Crystals that contain mercury: maximum zone-centre phonon frequency without LO shift and density of states near the Fermi level

The table below gives the maximum zone-centre phonon frequency without LO shift and density of states near the Fermi level for 10 crystals that contain mercury. All numbers come from PBEsol calculations run in VASP.

| crystal | max. phonon at Γ, no LO shift (cm⁻¹) | DOS within 0.2 eV of the Fermi level (states/eV per atom) |
|---|---|---|
| Al3Hg (P-6m2) | 312.4 | 0.3 |
| TlHg (CsCl type) | 62.5 | 0.5 |
| LaHg (CsCl type) | 80.3 | 1.4 |
| HgPbTe2 (R-3m) | 108.1 | 0.4 |
| NaHg3 (Cu3Au type) | 154.7 | 0.3 |
| Mg3Hg2O5 (Immm) | 582.8 | 0.1 |
| BaHgBi (P-6m2) | 105.6 | 0.9 |
| NaHg2 (cubic Laves) | 140.5 | 0.4 |
| Hg2Pd (P4/mmm) | 180.1 | 0.4 |
| MgHg3O4 (Pmmm) | 453.0 | 0.2 |

The density of states near the Fermi level and the maximum zone-centre phonon frequency without LO shift seem to move in opposite directions. There may be exceptions to this. Comparing LaHg and TlHg shows an exception. The density of states near the Fermi level is higher for LaHg (1.4 states/eV per atom) than for TlHg (0.5 states/eV per atom). The maximum zone-centre phonon frequency without LO shift, however, is higher for LaHg (80.3 cm⁻¹) than for TlHg (62.5 cm⁻¹).